For each of 14 films with (110) faces, mean nearest-neighbour distance and ionisation energy are given. These were obtained with PBEsol, run in GPAW.

```json
[
  {"crystal": "CsKSe(110)", "crystal structure": "half-Heusler", "film": "14.2 Å", "mean nearest-neighbour distance (Å)": 3.37, "ionisation energy (eV)": 3.37},
  {"crystal": "KBiS2(110)", "crystal structure": "P4/mmm", "film": "17.8 Å", "mean nearest-neighbour distance (Å)": 2.74, "ionisation energy (eV)": 4.31},
  {"crystal": "CuI(110)", "crystal structure": "zinc blende", "film": "14.7 Å", "mean nearest-neighbour distance (Å)": 2.55, "ionisation energy (eV)": 4.67},
  {"crystal": "GaInTl2Se4(110)", "crystal structure": "P2/m", "film": "17.0 Å", "mean nearest-neighbour distance (Å)": 2.64, "ionisation energy (eV)": 4.67},
  {"crystal": "CsYHgSe3(110)", "crystal structure": "Cmcm", "film": "4.1 Å", "mean nearest-neighbour distance (Å)": 2.73, "ionisation energy (eV)": 4.93},
  {"crystal": "GaAs(110)", "crystal structure": "zinc blende", "film": "12.1 Å", "mean nearest-neighbour distance (Å)": 2.45, "ionisation energy (eV)": 4.94},
  {"crystal": "LiAgCl2(110)", "crystal structure": "P4/mmm", "film": "5.3 Å", "mean nearest-neighbour distance (Å)": 2.54, "ionisation energy (eV)": 5.40},
  {"crystal": "MgGeP2(110)", "crystal structure": "I-42d", "film": "8.2 Å", "mean nearest-neighbour distance (Å)": 2.34, "ionisation energy (eV)": 5.42},
  {"crystal": "RbCl(110)", "crystal structure": "CsCl type", "film": "8.2 Å", "mean nearest-neighbour distance (Å)": 3.34, "ionisation energy (eV)": 5.46},
  {"crystal": "CdSe(110)", "crystal structure": "zinc blende", "film": "12.9 Å", "mean nearest-neighbour distance (Å)": 2.59, "ionisation energy (eV)": 5.68},
  {"crystal": "Cd3SeS2(110)", "crystal structure": "Cmc2_1", "film": "18.8 Å", "mean nearest-neighbour distance (Å)": 2.52, "ionisation energy (eV)": 5.91},
  {"crystal": "AlCuS2(110)", "crystal structure": "I-42d", "film": "3.7 Å", "mean nearest-neighbour distance (Å)": 2.22, "ionisation energy (eV)": 5.93},
  {"crystal": "NaF(110)", "crystal structure": "rock salt", "film": "6.6 Å", "mean nearest-neighbour distance (Å)": 2.24, "ionisation energy (eV)": 6.28},
  {"crystal": "MgSe(110)", "crystal structure": "zinc blende", "film": "8.4 Å", "mean nearest-neighbour distance (Å)": 2.52, "ionisation energy (eV)": 6.34}
]
```

The highest ionisation energy is found for MgSe(110) (6.34 eV), the lowest for CsKSe(110) (3.37 eV). Where the ionisation energy is higher, the mean nearest-neighbour distance is usually smaller. The trend is not followed by RbCl(110) and CuI(110). The ionisation energy of RbCl(110) is higher (5.46 eV, against 4.67 eV for CuI(110)), while the mean nearest-neighbour distance of RbCl(110), at 3.34 Å, is larger than the 2.55 Å of CuI(110). Another exception is given by CdSe(110) and GaAs(110). The ionisation energy of CdSe(110) is higher, at 5.68 eV against 4.94 eV, but its mean nearest-neighbour distance of 2.59 Å is larger than that of GaAs(110), which is 2.45 Å. LiAgCl2(110) and RbCl(110) have nearly the same ionisation energy (5.40 eV and 5.46 eV), but their mean nearest-neighbour distance differs clearly: 2.54 Å against 3.34 Å.